This brief covers 16 crystals of space group Cmcm. Their mean nearest-neighbour distance and density were calculated with PET-OMat-S, run in UPET 0.3.1. The mean atomic mass column follows directly from each formula and was not calculated.

| crystal | mean atomic mass (u) | mean nearest-neighbour distance (Å) | density (g/cm³) |
|---|---|---|---|
| Au2Pd | 166.79 | 2.86 | 16.314 |
| HfGe2 | 107.92 | 2.70 | 9.899 |
| ScZnAu | 102.44 | 2.77 | 9.202 |
| PbSbClO2 | 79.28 | 2.42 | 6.714 |
| SrBiClO2 | 72.81 | 2.50 | 5.765 |
| Ta2AlC3 | 70.82 | 2.17 | 10.859 |
| LaNiSi2 | 63.44 | 2.54 | 5.849 |
| Li2AgSb | 60.88 | 2.78 | 4.868 |
| Ni | 58.69 | 2.40 | 8.599 |
| NbC | 52.46 | 2.20 | 6.944 |
| LiTaO3 | 47.18 | 1.92 | 5.463 |
| AlMoB | 44.58 | 2.16 | 6.313 |
| Ti3Co2Si3 | 43.22 | 2.36 | 5.265 |
| CoNi2B3 | 34.79 | 1.95 | 7.270 |
| CuSeO4 | 34.42 | 1.73 | 4.501 |
| CaTi2O4 | 28.54 | 2.06 | 4.331 |

Of all the entries, Au2Pd has the largest mean nearest-neighbour distance, at 2.86 Å. The smallest mean nearest-neighbour distance, 1.73 Å, is found for CuSeO4. The mean atomic mass and the mean nearest-neighbour distance broadly move together: crystals with a higher mean atomic mass generally have a larger mean nearest-neighbour distance.

For PbSbClO2 and Li2AgSb the order is different: PbSbClO2 has the higher mean atomic mass (79.28 u versus 60.88 u), while its mean nearest-neighbour distance (2.42 Å) is smaller than that of Li2AgSb (2.78 Å). Ta2AlC3 and Ni also run against the tendency. The mean atomic mass of Ta2AlC3 is higher (70.82 u versus 58.69 u), but its mean nearest-neighbour distance is smaller than that of Ni (2.17 Å versus 2.40 Å).